# Density, mean nearest-neighbour distance, Young's modulus and formation energy of crystals of space group Amm2

Listed are 6 crystals of space group Amm2 with their density, mean nearest-neighbour distance, Young's modulus and formation energy, all computed at the SevenNet-l3i5 level in SevenNet 0.13.0.

```
crystal      density (g/cm³)  mean nearest-neighbour distance (Å)  Young's modulus (GPa)  formation energy (eV/atom)
Fe2WB3                 10.16                               1.9827                 276.51                       -0.38
Zn3CdS3O                4.30                               2.2447                  45.80                       -0.76
Ni2Pd3PtSi3             9.85                               2.3764                 119.54                       -0.68
Hf2Co4SiGe3             9.73                               2.3777                 110.19                       -0.55
Cu5AgSn2                8.97                               2.6672                  54.70                        0.04
Y2V2AlSb                5.39                               2.7705                 103.69                       -0.29
```

The Young's modulus ranges from 45.80 GPa for Zn3CdS3O to 276.51 GPa for Fe2WB3. The density mostly follows the Young's modulus, being higher in crystals whose Young's modulus is higher. The tendency fails for Y2V2AlSb compared with Cu5AgSn2: Young's modulus 103.69 GPa against 54.70 GPa, yet density 5.39 g/cm³ against 8.97 g/cm³, so its density is lower despite its higher Young's modulus.